## Crystals of space group C2 that contain sulfur, calculated lattice parameter c and band gap

The following table gives lattice parameter c and band gap for 6 crystals of space group C2 that contain sulfur. These are calculated values, obtained with the unnamed code at the LDA level.

| crystal | c (Å) | band gap (eV) |
|---|---|---|
| Li2SN2O5 | 5.8816 | 1.20 |
| Zn2Cd4Te4SeS | 6.0809 | 0.51 |
| Li2S3N2O3 | 6.2010 | 0.28 |
| Li2S5N2O | 6.6016 | 0.00 |
| In4SeS5 | 7.0435 | 0.21 |
| SnPbSeS | 7.1751 | 0.00 |

On the whole, crystals with a larger lattice parameter c have a smaller band gap. This does not hold for every pair. In4SeS5 has the larger lattice parameter c (7.0435 Å against 6.6016 Å for Li2S5N2O), yet its band gap is larger: 0.21 eV against 0.00 eV.